The table lists the band gap, electron affinity and ionisation energy of 16 films with (010) faces. All values come from calculations with revPBE in SIESTA. A separate method, PBEsol, supplies the relaxed crystal structures used here.

```
crystal             crystal structure              film  band gap (eV)  electron affinity (eV)  ionisation energy (eV)
Y3AlO6(010)                        Cm             5.2 Å            3.0                     1.3                    4.37
Na2LiN3O6(010)                   Imm2             5.1 Å            2.4                     2.4                    4.76
Si3Ge(010)                         Cc  10.0 Å, H-capped            0.2                     3.8                    4.07
Pb5Te3Se2(010)                   C2/m             6.3 Å            1.1                     3.1                    4.25
Ag2Te(010)                     P2_1/c             6.6 Å            0.6                     4.0                    4.63
Al2GaIn3As3P3(010)                 Cm             6.1 Å            0.5                     4.5                    5.05
CsPbI3(010)                      Pnma             9.5 Å            2.8                     2.6                    5.46
HfTiO4(010)                  P2_12_12             5.1 Å            3.1                     3.4                    6.44
Si4GeC3(010)                       Cm             6.4 Å            0.6                     4.1                    4.73
ScAlN2(010)                      C2/m             4.5 Å            0.4                     3.0                    3.41
Li2TiO3(010)                     C2/c             8.6 Å            2.2                     4.0                    6.20
La2MgTiO6(010)                 P2_1/c            11.1 Å            3.0                     2.5                    5.50
Ge2Sb2Te5(010)                     Cm             6.0 Å            0.5                     3.6                    4.10
Ga3SbAs2(010)                    Imm2            18.5 Å            0.7                     3.7                    4.34
Na2MnCl4(010)                    Pbam            17.6 Å            2.1                     3.0                    5.11
AlGaInAs3(010)                     Cm             8.2 Å            1.2                     3.7                    4.93
```

No crystal here exceeds HfTiO4(010) in band gap (3.1 eV), and none falls below Si3Ge(010) (0.2 eV). The ionisation energy and the band gap mostly rise together: a higher ionisation energy usually comes with a larger band gap. Against the trend, the band gap of Al2GaIn3As3P3(010) is smaller than that of Y3AlO6(010), 0.5 eV against 3.0 eV, although its ionisation energy is higher, 5.05 eV against 4.37 eV. A further exception involves Ag2Te(010) and Pb5Te3Se2(010): Ag2Te(010) has the higher ionisation energy (4.63 eV against 4.25 eV), yet its band gap of 0.6 eV is smaller than the 1.1 eV of Pb5Te3Se2(010). With ionisation energies of 4.37 eV and 4.34 eV, Y3AlO6(010) and Ga3SbAs2(010) are close in ionisation energy. Their band gaps, 3.0 eV and 0.7 eV, are not.